Computed phonon-limited resistivity at 300 K, volume per atom, product of resistivity and mean free path and Debye temperature for a set of crystals that contain tantalum

Calculated values (PBEsol, the unnamed code) of the phonon-limited resistivity at 300 K, volume per atom, product of resistivity and mean free path and Debye temperature are tabulated for 10 crystals that contain tantalum.

| crystal | resistivity from phonons at 300 K (μΩ cm) | volume per atom (Å³) | resistivity × mean free path (×10⁻¹⁶ Ω m²) | elastic Debye temperature (K) |
|---|---|---|---|---|
| ZrTa2NbSi2 (Fmm2) | 32 | 16.50 | 13.175 | 449.5 |
| TaW2Mo (Heusler) | 5 | 15.99 | 8.486 | 355.9 |
| TaWMo2 (P2/m) | 4 | 15.91 | 9.154 | 385.0 |
| MgTaPt2 (P4/mmm) | 9 | 15.65 | 11.791 | 327.9 |
| Ta2Ni (I4/mcm) | 46 | 15.21 | 10.134 | 327.8 |
| TaAl3Ru2 (P4mm) | 47 | 14.29 | 22.177 | 476.4 |
| TaAlCoCu (P4mm) | 25 | 13.01 | 11.537 | 405.5 |
| TaCo3 (Cu3Au type) | 12 | 11.56 | 9.451 | 502.8 |
| Ta2VCN2 (Amm2) | 22 | 10.90 | 20.453 | 581.2 |
| Ta2NbCN2 (P3m1) | 19 | 10.83 | 13.769 | 617.6 |

- The highest Debye temperature in the table is found for Ta2NbCN2 (617.6 K), the lowest for Ta2Ni (327.8 K).
- A higher Debye temperature tends to go with a smaller volume per atom, though not in every case.
- An exception is ZrTa2NbSi2: its Debye temperature is higher than that of Ta2Ni (449.5 K against 327.8 K), yet its volume per atom is larger (16.50 Å³ against 15.21 Å³).